Listed here are 8 films that contain germanium with their surface energy and density of states near the Fermi level. I obtained every value from r2SCAN calculations run in the unnamed plane-wave code.

```
crystal,crystal structure,film,surface energy (J/m²),DOS within 0.2 eV of the Fermi level (states/eV per atom)
NiPtGe2(010),Pmn2_1,11.2 Å,1.69,0.36
Ti2Si3Ge(100),C2,4.2 Å,1.49,0.48
NiPdGe2(100),Pmn2_1,3.5 Å,1.15,0.60
YPt2Ge2(110),P4/nmm,4.2 Å,1.12,0.42
TiGe2(100),Fddd,4.9 Å,0.94,0.49
PdPtGe2(100),Pmn2_1,3.7 Å,0.89,0.37
SrAlGe(11-20),P-6m2,10.7 Å,0.86,0.40
GeSb2Te4(10-11),R-3m,7.6 Å,0.20,0.50
```

NiPdGe2(100) has the highest density of states near the Fermi level in the table, at 0.60 states/eV per atom, and NiPtGe2(010) the lowest, at 0.36 states/eV per atom. The surface energy and the density of states near the Fermi level do not follow each other in any clear way here. I find a mean density of states near the Fermi level of 0.38 states/eV per atom for the 3 crystals that contain platinum and of 0.49 states/eV per atom for the remainder.